Using GPAW with PBE0@PBE, the minimum direct gap, electron affinity and ionisation energy were calculated for each of 8 films that contain oxygen, and the table records the results. We took the crystal structures as previously relaxed with PBE.

<table>
<tr><th>crystal</th><th>crystal structure</th><th>film</th><th>minimum direct gap (eV)</th><th>electron affinity (eV)</th><th>ionisation energy (eV)</th></tr>
<tr><td>Cs2O(11-20)</td><td>R-3m</td><td>10.7 Å</td><td>2.6</td><td>1.079</td><td>3.6</td></tr>
<tr><td>HfSiO4(110)</td><td>F-43m</td><td>5.8 Å</td><td>3.4</td><td>3.660</td><td>7.1</td></tr>
<tr><td>CaO(110)</td><td>rock salt</td><td>3.4 Å</td><td>4.4</td><td>1.008</td><td>5.4</td></tr>
<tr><td>Ta2O5(010)</td><td>Pmmn</td><td>13.1 Å</td><td>4.5</td><td>3.727</td><td>7.2</td></tr>
<tr><td>HfSnO4(001)</td><td>P2_1/c</td><td>10.8 Å</td><td>4.7</td><td>3.720</td><td>8.4</td></tr>
<tr><td>Mg2SO(110)</td><td>P4/mmm</td><td>4.9 Å</td><td>5.2</td><td>2.087</td><td>7.3</td></tr>
<tr><td>AlPO4(100)</td><td>I-4</td><td>7.6 Å</td><td>6.3</td><td>3.906</td><td>10.2</td></tr>
<tr><td>YNbO4(001)</td><td>P2/c</td><td>8.0 Å</td><td>6.3</td><td>2.530</td><td>8.8</td></tr>
</table>

As a rule, though not without exceptions, the crystals with the higher ionisation energy were also those with the larger electron affinity. This did not hold for YNbO4(001) and Ta2O5(010). Although the ionisation energy was higher for YNbO4(001) (8.8 eV) than for Ta2O5(010) (7.2 eV), the electron affinity of YNbO4(001) (2.530 eV) was smaller than that of Ta2O5(010) (3.727 eV).